In this example we computed the change in volume per atom, distance to the site's neighbours and maximum gap near the Fermi level of 9 point defects in crystals that contain tellurium. Every calculation used LDA and was run in CP2K 2026.2.

```
crystal      crystal structure                                         defect  change in volume (%)  mean distance to neighbours (Å)  max. gap near the Fermi level (eV)
NaBiTe2                    R3m                                         25% Mg                -4.960                           2.7958                                0.30
MoTeSe                   P-6m2                     As-doped, cell of 24 atoms                -1.604                           2.5307                                0.28
Ge2TeSe                     Cm  25% Bi, −1% biaxial strain in the (010) plane                -0.330                           2.9054                                0.22
GeBi2Sb2Te7               P3m1                     Zr-doped, cell of 36 atoms                -0.256                           2.9159                                0.33
GeBi3SbTe7                P3m1                      I-doped, cell of 36 atoms                 0.762                           3.2208                                0.27
ZnCdTeSe                  Pmm2                                       12.5% Bi                 1.536                           2.7000                                0.37
Zn2TeSe                    R3m                     Bi-doped, cell of 28 atoms                 1.830                           2.6101                                0.62
K4TeSe                    R-3m                                          25% I                 5.306                           3.5844                                1.78
Zn6Te5Se                  P31m                                       16.7% In                 6.017                           2.8599                                0.65
```

The change in volume per atom and the maximum gap near the Fermi level tended to move together. Crystals whose change in volume per atom was larger mostly had a maximum gap near the Fermi level that was larger. The trend did not hold for every pair. Ge2TeSe with 25% Bi had the larger change in volume per atom (-0.330 % against -4.960 %), yet its maximum gap near the Fermi level (0.22 eV) was smaller than that of NaBiTe2 with 25% Mg (0.30 eV). Looking down the maximum gap near the Fermi level column, we found the largest value for K4TeSe with 25% I (1.78 eV) and the smallest for Ge2TeSe with 25% Bi (0.22 eV).